## Table of gap between filled and empty levels and maximum atomic spin moment for point defects in crystals that contain lead

The gap between filled and empty levels and maximum atomic spin moment shown here were obtained from PBEsol calculations in CP2K for 6 point defects in crystals that contain lead. For the geometry, structures that had previously been relaxed with PBE were used.

| crystal | crystal structure | defect | gap between filled and empty levels (eV) | max. spin moment of an atom (μB) |
|---|---|---|---|---|
| BaSn2PbF8 | – | F vacancy (site 4 of 4), sheet, cell of 23 atoms | 1.2 | 0.916 |
| PbTiO3 | I4/m | In-doped, cell of 40 atoms | 0.5 | 0.756 |
| NbAlPb2O6 | Pmm2 | 16.7% N | 0.0 | 0.704 |
| MgSn2PbO6 | R3 | N-doped, cell of 30 atoms | 0.2 | 0.369 |
| PbSe | rock salt | Se-on-Pb antisite, cell of 32 atoms | 0.0 | 0.000 |
| SrTi2PbO6 | Pmm2 | Ti vacancy, cell of 29 atoms | 0.0 | 0.000 |

When the crystals were compared, those with a larger maximum atomic spin moment mostly also had a larger gap between filled and empty levels. This did not hold for NbAlPb2O6 with 16.7% N and N-doped MgSn2PbO6. The maximum atomic spin moment of NbAlPb2O6 with 16.7% N was larger, 0.704 μB against 0.369 μB, yet its gap between filled and empty levels was smaller, 0.0 eV against 0.2 eV.